Calculated mean nearest-neighbour distance, minimum optical phonon frequency and density of crystals that contain nitrogen

The table lists the mean nearest-neighbour distance, minimum optical phonon frequency and density of 12 crystals that contain nitrogen, which we calculate with MACE-MPA-0 in MACE.

| crystal | mean nearest-neighbour distance (Å) | min. optical phonon at Γ (cm⁻¹) | density (g/cm³) |
|---|---|---|---|
| ZrHfCN (P3m1) | 2.305 | 152.3 | 9.87 |
| Ta3Nb2N5 (Cm) | 2.218 | 128.5 | 12.16 |
| TaNbN (P3m1) | 2.168 | 111.5 | 11.92 |
| Hf2TiN (Cmmm) | 2.167 | 77.7 | 10.74 |
| TaCrN2 (Pmm2) | 2.120 | 113.2 | 11.18 |
| Ti2N (CdI2 type) | 2.090 | 188.3 | 4.89 |
| TaInN2O (C2/m) | 2.081 | −191.6 | 9.09 |
| Zr2SiN4 (Imma) | 2.012 | 77.5 | 5.27 |
| MoN (wurtzite) | 2.011 | 86.0 | 7.60 |
| YSc4BN6 (P4mm) | 1.955 | −541.3 | 4.29 |
| ScAl2GaN4 (P-42m) | 1.950 | 194.2 | 3.94 |
| AlNiBN (P4/nmm) | 1.692 | −339.9 | 4.96 |

- AlNiBN gives the smallest mean nearest-neighbour distance we find in this table, 1.692 Å, while ZrHfCN gives the largest mean nearest-neighbour distance, 2.305 Å.
- The density tends to rise with the mean nearest-neighbour distance: where the mean nearest-neighbour distance is larger, the density is mostly higher too.
- The tendency does not hold for Ti2N and MoN. Although Ti2N has the larger mean nearest-neighbour distance of the two, 2.090 Å against 2.011 Å, its density of 4.89 g/cm³ is lower than the 7.60 g/cm³ of MoN.
- Likewise, ZrHfCN shows the larger mean nearest-neighbour distance (2.305 Å, compared with 2.168 Å for TaNbN), while its density is lower: 9.87 g/cm³ against 11.92 g/cm³ for TaNbN.
- A close match in mean nearest-neighbour distance (2.090 Å for Ti2N, 2.081 Å for TaInN2O) does not carry over to the density, which is 4.89 g/cm³ for Ti2N and 9.09 g/cm³ for TaInN2O.

We list imaginary phonon frequencies as negative numbers in the table. Where one appears, the structure is not stable in this form. Whether all of these crystals can be made lies outside what such calculations show, and some are known only on paper.